Values of outward shift of the neighbours and maximum shift of a host atom for antimony vacancies

The table lists the outward shift of the neighbours and maximum shift of a host atom of 10 antimony vacancies, calculated with PBEsol in the unnamed plane-wave code.

| crystal | crystal structure | defect | mean outward shift of neighbours (Å) | max. shift of a host atom (Å) |
|---|---|---|---|---|
| Ta2AgSb3 | P-4m2 | Sb vacancy (5-fold site), cell of 23 atoms | 0.05 | 0.1 |
| Th2SbN2 | I4/mmm | Sb vacancy, −2% biaxial strain in the (001) plane, cell of 24 atoms | −0.03 | 0.1 |
| CaHfAg2Sb4 | P4mm | Sb vacancy (next to 2 Ca, 2 Hf and 6 Sb), cell of 31 atoms | −0.06 | 0.2 |
| Co3Ag3Sb2 | P4mm | Sb vacancy (13-fold site), cell of 31 atoms | −0.06 | 0.2 |
| SnSb2Te2S2 | R-3m | Sb vacancy, cell of 27 atoms | −0.20 | 0.3 |
| Ga2In2Sb3As | Cm | Sb vacancy (site 3 of 3), cell of 31 atoms | −0.31 | 1.1 |
| Al6InSb7 | R3m | Sb vacancy (site 6 of 7), cell of 41 atoms | −0.33 | 0.8 |
| Ga4In2Sb3P3 | Pmm2 | Sb vacancy (site 2 of 2), cell of 23 atoms | −0.35 | 0.6 |
| Al5GaSb6 | Cm | Sb vacancy (site 2 of 6), cell of 35 atoms | −0.43 | 0.9 |
| Al4Ga2Sb3As2P | Pm | Sb vacancy (site 3 of 3), cell of 47 atoms | −0.50 | 0.7 |

A larger outward shift of the neighbours mostly goes with a smaller maximum shift of a host atom in these crystals. A deviation: the Sb vacancy in Ga2In2Sb3As has outward shift of the neighbours −0.31 Å and maximum shift of a host atom 1.1 Å, while the Sb vacancy in Al4Ga2Sb3As2P has outward shift of the neighbours −0.50 Å and maximum shift of a host atom 0.7 Å. Although the outward shift of the neighbours of the Sb vacancy in Ga2In2Sb3As is larger, its maximum shift of a host atom is larger. Mean maximum shift of a host atom: 0.8 Å for the 4 crystals that contain gallium, 0.3 Å for the rest.